The following table gives calculated electron affinity, ionisation energy and minimum direct gap for 16 films that contain cadmium. The calculations used PBE0@PBE and were carried out with GPAW 26.7.0. All calculations start from structures previously relaxed with PBE.

| crystal | crystal structure | film | electron affinity (eV) | ionisation energy (eV) | minimum direct gap (eV) |
|---|---|---|---|---|---|
| CdF2(111) | fluorite | 19.0 Å | 4.59 | 10.38 | 6.1 |
| CaCdF4(101) | P4/mmm | 9.5 Å | 3.07 | 10.12 | 7.1 |
| Cd2As2O7(110) | C2/m | 5.6 Å | 4.77 | 9.23 | 4.6 |
| CdZnS2(11-20) | R3m | 6.0 Å | 3.36 | 7.09 | 3.7 |
| CdS(10-10) | wurtzite | 7.3 Å | 3.79 | 7.00 | 3.2 |
| CdHgS2(11-20) | R3m | 10.5 Å | 4.33 | 6.76 | 2.4 |
| Zn2CdSe3(010) | Imm2 | 18.7 Å | 4.02 | 6.71 | 2.7 |
| Mg2CdO3(010) | Immm | 9.0 Å | 2.68 | 6.63 | 3.9 |
| BeCdTeSe(11-20) | P3m1 | 6.2 Å | 3.17 | 6.60 | 3.4 |
| MgZnCdTe3(11-20) | P3m1 | 6.8 Å | 3.06 | 6.30 | 3.2 |
| CdPbSeS(11-20) | R3m | 6.3 Å | 3.24 | 6.30 | 3.1 |
| Cd3TeSeS(100) | Imm2 | 4.4 Å | 3.20 | 6.28 | 3.1 |
| CdTe(110) | zinc blende | 4.7 Å | 2.89 | 6.25 | 3.4 |
| CdSe2(001) | Pa-3 | 13.5 Å | 3.77 | 5.85 | 2.3 |
| CdSn2O3(100) | C2/m | 4.6 Å | 2.92 | 5.36 | 2.5 |
| CaCd2As2(11-20) | P-3m1 | 6.7 Å | 3.71 | 5.05 | 1.3 |

As a tendency, the ionisation energy is higher for crystals whose minimum direct gap is larger. CdTe(110) and CdHgS2(11-20) run against the tendency: with a minimum direct gap of 3.4 eV against 2.4 eV, CdTe(110) has the larger minimum direct gap, whereas its ionisation energy, 6.25 eV against 6.76 eV, is lower. Another exception is found for MgZnCdTe3(11-20) and Zn2CdSe3(010). Of the two, MgZnCdTe3(11-20) has the larger minimum direct gap, at 3.2 eV against 2.7 eV, while its ionisation energy (6.30 eV) is lower than that of Zn2CdSe3(010) (6.71 eV). Values of the minimum direct gap lie between 1.3 eV, for CaCd2As2(11-20), and 7.1 eV, for CaCdF4(101).